# Computed values of distance to the site's neighbours and change in volume per atom for point defects in crystals that contain arsenic

The table below lists the distance to the site's neighbours and change in volume per atom of 8 point defects in crystals that contain arsenic, all of which were calculated with SevenNet-0 in SevenNet.

\begin{tabular}{lrrrr}
\hline
crystal & crystal structure & defect & mean distance to neighbours (Å) & change in volume (\%) \\
\hline
Ba2ZnAsN & P2\_1/m & Al-doped, cell of 40 atoms & 1.783 & 0.1 \\
Al4Sb3As & R3m & Ge-doped, +3\% biaxial strain in the (0001) plane, cell of 32 atoms & 2.507 & -0.8 \\
Al2SbAs & R3m & Si-doped, cell of 28 atoms & 2.540 & -0.6 \\
Al4Ga3Sb3As4 & R3m & Zn-doped, cell of 42 atoms & 2.575 & 0.2 \\
Al4As3P & Amm2 & Sb-doped, cell of 32 atoms & 2.629 & 1.3 \\
EuAgAs & P6\_3/mmc & 25\% Sn & 2.672 & 3.6 \\
MgCuAs & P4/nmm & Pt-doped, cell of 24 atoms & 2.778 & 1.1 \\
Sn4As3P & Pm-3m & Sb-doped, cell of 32 atoms & 2.979 & 1.4 \\
\hline
\end{tabular}

There is a tendency in the table for a larger distance to the site's neighbours to go together with a larger change in volume per atom, even if not every crystal fits it. One exception can be seen when comparing Ge-doped Al4Sb3As with Al-doped Ba2ZnAsN. Although Ge-doped Al4Sb3As has the larger distance to the site's neighbours (2.507 Å against 1.783 Å), its change in volume per atom of -0.8 % is smaller than that of Al-doped Ba2ZnAsN, which is 0.1 %.

Although the distance to the site's neighbours of Sb-doped Al4As3P (2.629 Å) is almost equal to that of EuAgAs with 25% Sn (2.672 Å), the two crystals differ clearly in change in volume per atom, with 1.3 % and 3.6 %. The two ends of the range of change in volume per atom are EuAgAs with 25% Sn, with the largest change in volume per atom of 3.6 %, and Ge-doped Al4Sb3As, with the smallest change in volume per atom of -0.8 %. The 3 crystals that contain antimony have a mean change in volume per atom of -0.4 %, compared with 1.5 % for the rest.